**A table of crystals of three elements and their isotopically pure lattice thermal conductivity at 300 K and maximum zone-centre phonon frequency without LO shift**

This table collects 10 crystals of three elements together with their isotopically pure lattice thermal conductivity at 300 K and maximum zone-centre phonon frequency without LO shift. The values come from calculations with r2SCAN, run in the unnamed code.

```json
[
  {"crystal": "KInTe2 (I4/mcm)", "lattice thermal conductivity at 300 K, single isotopes (W/(m K))": 1, "max. phonon at Γ, no LO shift (cm⁻¹)": 187.0},
  {"crystal": "Ga5InSb6 (P3m1)", "lattice thermal conductivity at 300 K, single isotopes (W/(m K))": 15, "max. phonon at Γ, no LO shift (cm⁻¹)": 221.0},
  {"crystal": "Ga2InAs3 (Imm2)", "lattice thermal conductivity at 300 K, single isotopes (W/(m K))": 21, "max. phonon at Γ, no LO shift (cm⁻¹)": 260.4},
  {"crystal": "Al6As5P (P3m1)", "lattice thermal conductivity at 300 K, single isotopes (W/(m K))": 58, "max. phonon at Γ, no LO shift (cm⁻¹)": 444.3},
  {"crystal": "Al2Ga3P5 (Imm2)", "lattice thermal conductivity at 300 K, single isotopes (W/(m K))": 44, "max. phonon at Γ, no LO shift (cm⁻¹)": 450.9},
  {"crystal": "ZnBeSe2 (Pmn2_1)", "lattice thermal conductivity at 300 K, single isotopes (W/(m K))": 19, "max. phonon at Γ, no LO shift (cm⁻¹)": 534.6},
  {"crystal": "Sr6HfO8 (Fm-3m)", "lattice thermal conductivity at 300 K, single isotopes (W/(m K))": 5, "max. phonon at Γ, no LO shift (cm⁻¹)": 581.6},
  {"crystal": "Ca2SnO4 (Pbam)", "lattice thermal conductivity at 300 K, single isotopes (W/(m K))": 11, "max. phonon at Γ, no LO shift (cm⁻¹)": 623.5},
  {"crystal": "YVO4 (I4_1/amd)", "lattice thermal conductivity at 300 K, single isotopes (W/(m K))": 9, "max. phonon at Γ, no LO shift (cm⁻¹)": 914.4},
  {"crystal": "SiGeO4 (Pmmm)", "lattice thermal conductivity at 300 K, single isotopes (W/(m K))": 39, "max. phonon at Γ, no LO shift (cm⁻¹)": 928.9}
]
```

For this set of crystals, there is no clear link between the maximum zone-centre phonon frequency without LO shift and the isotopically pure lattice thermal conductivity at 300 K. The highest isotopically pure lattice thermal conductivity at 300 K belongs to Al6As5P (58 W/(m K)), and the lowest to KInTe2 (1 W/(m K)). YVO4 and SiGeO4 are close in maximum zone-centre phonon frequency without LO shift, 914.4 cm⁻¹ against 928.9 cm⁻¹, yet they differ clearly in isotopically pure lattice thermal conductivity at 300 K, 9 W/(m K) against 39 W/(m K).